# Bulk modulus, density, Young's modulus and formation energy in a set of crystals of space group P4/mmm

This table collects calculated bulk modulus, density, Young's modulus and formation energy for 13 crystals of space group P4/mmm, obtained with MACE-MPA-0+D3(BJ) in MACE.

| crystal | bulk modulus (GPa) | density (g/cm³) | Young's modulus (GPa) | formation energy (eV/atom) |
|---|---|---|---|---|
| CsRbPb2Br6 | 21 | 4.4 | 21.4 | -1.5205 |
| LiAgCl2 | 40 | 3.9 | 33.9 | -1.2558 |
| CaSn3SeS3 | 58 | 4.8 | 56.3 | -0.9504 |
| SrCaPCl | 47 | 3.0 | 74.7 | -1.7376 |
| BaSrSO | 55 | 4.6 | 80.6 | -2.3748 |
| CsZr2BiO6 | 156 | 7.0 | 111.8 | -2.6472 |
| Ca2ZrPbO6 | 146 | 5.4 | 171.0 | -2.4920 |
| Ba2ZrPbO6 | 132 | 7.1 | 179.9 | -2.7034 |
| Ce3ZrO8 | 200 | 6.9 | 189.9 | -3.6270 |
| Ba2ZrSnO6 | 144 | 6.5 | 215.9 | -2.9717 |
| BaSrZrSnO6 | 148 | 6.1 | 218.6 | -2.9579 |
| Ba3Hf2SnO9 | 155 | 7.9 | 237.8 | -3.2382 |
| BaSrHfTiO6 | 171 | 6.8 | 260.3 | -3.4741 |

The formation energy and the Young's modulus tend to move in opposite directions: a higher formation energy usually goes with a lower Young's modulus. CaSn3SeS3 and CsRbPb2Br6 break the pattern. The formation energy is -0.9504 eV/atom for CaSn3SeS3 and -1.5205 eV/atom for CsRbPb2Br6, yet the Young's modulus of CaSn3SeS3, 56.3 GPa, is higher than the 21.4 GPa of CsRbPb2Br6.

BaSrZrSnO6 and Ce3ZrO8 form another exception: BaSrZrSnO6 has the higher formation energy (-2.9579 eV/atom against -3.6270 eV/atom), but its Young's modulus of 218.6 GPa is higher than the 189.9 GPa of Ce3ZrO8. Among these crystals, the formation energy is highest for CaSn3SeS3 (-0.9504 eV/atom) and lowest for Ce3ZrO8 (-3.6270 eV/atom). For the 9 crystals that contain oxygen, the mean formation energy comes to -2.9429 eV/atom. The remaining crystals have a mean of -1.3661 eV/atom.